The table lists the density and Poisson's ratio of 10 crystals of space group I-4m2 that contain oxygen. All values were calculated with SevenNet-0 in SevenNet.

| crystal | density (g/cm³) | Poisson's ratio |
|---|---|---|
| TaVBi2O8 | 6.94 | 0.382 |
| TiTaO4 | 6.42 | 0.387 |
| HfSi2SnO8 | 6.02 | 0.304 |
| ZrHfSiGeO8 | 5.95 | 0.312 |
| Zn4CdO5 | 5.69 | 0.384 |
| La2Ti3PdO10 | 5.65 | 0.301 |
| NbSi2BiO8 | 5.63 | 0.367 |
| Li2ScInO4 | 4.54 | 0.266 |
| Mg2Cu3O5 | 4.48 | 0.413 |
| LaYP2O8 | 4.38 | 0.341 |

Sorting the crystals by Poisson's ratio does not put them in any clear order of density. Sorted by Poisson's ratio, the table starts with Li2ScInO4 at 0.266. It ends with Mg2Cu3O5 at 0.413.